# Calculated minimum direct gap, elastic constant C11 and bulk modulus for crystals that contain copper

Here we look at 7 crystals that contain copper. For each one, the table gives the minimum direct gap, elastic constant C11 and bulk modulus as calculated with PBEsol using SIESTA.

```
crystal      structure  minimum direct gap (eV)  C11 (GPa)  bulk modulus (GPa)
GaCu2BS4         I-42m                      0.8        146                 106
Al3CuAs2Te2      P-4m2                      0.8        113                  64
CuCl          wurtzite                      1.0         67                  58
Al3CuAs2Se2      P-4m2                      1.0        124                  71
Mg2GaCuSe4       I-42m                      1.0         68                  55
CuCl         rock salt                      2.1        101                  75
YCuO2             R-3m                      2.7        183                 124
```

As a general pattern, the bulk modulus tends to be higher where the elastic constant C11 is higher. Some crystals may not follow it. Exceptions do occur, such as Al3CuAs2Te2 compared with CuCl (rock salt). With 113 GPa against 101 GPa, Al3CuAs2Te2 has the higher elastic constant C11, but its bulk modulus (64 GPa) is lower than that of CuCl (rock salt) (75 GPa). The highest elastic constant C11 belongs to YCuO2, at 183 GPa. At the other end sits CuCl (wurtzite), whose elastic constant C11 of 67 GPa is the lowest in the table. Whether all of these crystals can be made is not something these calculations show. Some of them exist only on paper.